The table below gives the outward shift of the neighbours, defect formation energy and maximum shift of a host atom for 15 point defects in crystals that contain tellurium. All values were obtained from MACE-MPA-0 calculations carried out in MACE 0.3.16.

| crystal | crystal structure | defect | mean outward shift of neighbours (Å) | defect formation energy (eV) | max. shift of a host atom (Å) |
|---|---|---|---|---|---|
| ZnTe | wurtzite | Te vacancy, cell of 35 atoms | 0.02 | 2.03 | 1.51 |
| Cd5Te2SeS2 | R3m | S vacancy (site 2 of 2), cell of 29 atoms | −0.17 | 2.32 | 0.91 |
| Mg2ZnCdTe4 | P3m1 | Te vacancy (next to 4 Mg), cell of 31 atoms | −0.45 | 3.92 | 0.69 |
| Hg3Te2S | P3m1 | Te vacancy (site 1 of 2), cell of 23 atoms | 0.57 | 1.44 | 0.69 |
| InSb3Te6 | – | Te vacancy (site 1 of 6), sheet, cell of 19 atoms | 0.15 | 0.78 | 0.37 |
| Cd5Te4S | R3m | Cd vacancy (site 4 of 5), cell of 29 atoms | −0.24 | 1.77 | 0.27 |
| Mg4TeSe2S | Cm | S-on-Te antisite, cell of 32 atoms | −0.25 | −0.96 | 0.26 |
| GeBi2Te4 | – | Te vacancy (next to 3 Bi and 3 Ge), sheet, cell of 27 atoms | −0.06 | 1.57 | 0.23 |
| WTeSe | – | Se-on-Te antisite, sheet, cell of 36 atoms | −0.13 | −1.23 | 0.21 |
| Y4TeSe2 | R-3m | Se vacancy, cell of 27 atoms | −0.11 | 3.97 | 0.15 |
| GeTe | rock salt | Te vacancy, cell of 31 atoms | 0.12 | 1.69 | 0.12 |
| CdTe | wurtzite | Cd-on-Te antisite, cell of 36 atoms | 0.01 | 1.37 | 0.11 |
| ScInTe2 | R3m | In vacancy, cell of 27 atoms | 0.00 | 0.09 | 0.09 |
| BiSb3Te6 | – | Sb-on-Te antisite (site 3 of 6), sheet, cell of 20 atoms | −0.05 | 0.88 | 0.08 |
| PbTe | rock salt | Pb-on-Te antisite, cell of 32 atoms | 0.00 | 2.67 | 0.01 |

The maximum shift of a host atom does not follow the defect formation energy in any clear way across the table. The defect formation energy ranges from −1.23 eV for the Se-on-Te antisite in WTeSe to 3.97 eV for the Se vacancy in Y4TeSe2.